## Transverse speed of sound, elastic constant C11 and mean nearest-neighbour distance of crystals of space group R3m

The values in the following table are the transverse speed of sound, elastic constant C11 and mean nearest-neighbour distance of 12 crystals of space group R3m. I obtained them from SevenNet-0 calculations carried out in SevenNet 0.13.0.

| crystal | transverse speed of sound (km/s) | C11 (GPa) | mean nearest-neighbour distance (Å) |
|---|---|---|---|
| Al5SbAs2P2 | 3.07 | 116.7 | 2.4338 |
| ZrHfSn2O6 | 2.39 | 185.1 | 2.0759 |
| In2SbP | 1.53 | 54.4 | 2.6530 |
| CaZrO2F2 | 3.56 | 210.9 | 2.1894 |
| ZrHfGe2O6 | 2.54 | 186.5 | 2.0184 |
| In5SbAs2P2 | 1.75 | 63.8 | 2.6375 |
| HfTiC | 2.24 | 251.4 | 2.1779 |
| MgPbSeS | 2.07 | 83.7 | 2.7824 |
| LuYO2F2 | 2.97 | 231.3 | 2.2897 |
| ZrTaSiC | 2.80 | 248.7 | 2.3573 |
| MoSn3TeS7 | 1.73 | 46.0 | 2.5380 |
| Ga5SbAs2P2 | 2.27 | 91.9 | 2.4409 |

A higher transverse speed of sound mostly goes with a higher elastic constant C11 in this table. Compare Al5SbAs2P2 and HfTiC. Although the transverse speed of sound of Al5SbAs2P2 (3.07 km/s) is higher than that of HfTiC (2.24 km/s), the elastic constant C11 of Al5SbAs2P2 (116.7 GPa) is lower than that of HfTiC (251.4 GPa).

Taking only the 4 crystals that contain oxygen, I get a mean transverse speed of sound of 2.87 km/s. For the rest the mean is 2.18 km/s. No crystal here exceeds the transverse speed of sound of CaZrO2F2, which is 3.56 km/s, and none falls below that of In2SbP, which is 1.53 km/s. A near match in transverse speed of sound (2.24 km/s for HfTiC, 2.27 km/s for Ga5SbAs2P2) does not bring a match in elastic constant C11, which is 251.4 GPa and 91.9 GPa respectively.